Density and mean nearest-neighbour distance in crystals of two elements

For 8 crystals of two elements, the density and mean nearest-neighbour distance given below were calculated with vdW-DF, using SIESTA.

\begin{tabular}{lrrr}
\hline
crystal & structure & density (g/cm³) & mean nearest-neighbour distance (Å) \\
\hline
AsCl3 & R-3 & 2.3 & 2.31 \\
Ir5Sn7 & I4mm & 11.4 & 2.72 \\
AgAu & WC type & 13.5 & 2.97 \\
Mg2C3 & Pnnm & 2.1 & 1.71 \\
RuB2 & Pmmn & 7.2 & 1.96 \\
HfSi2 & Cmcm & 7.6 & 2.60 \\
Ta2S5 & Cmmm & 4.8 & 2.41 \\
Si3N4 & Fd-3m & 3.8 & 1.84 \\
\hline
\end{tabular}

AgAu has the highest density in the table, 13.5 g/cm³. The lowest value, 2.1 g/cm³, belongs to Mg2C3. The mean nearest-neighbour distance and the density tend to increase together across the table. AsCl3 and RuB2 are one exception. AsCl3 has the larger mean nearest-neighbour distance of the two, 2.31 Å compared with 1.96 Å, while its density, 2.3 g/cm³, is lower than that of RuB2, 7.2 g/cm³.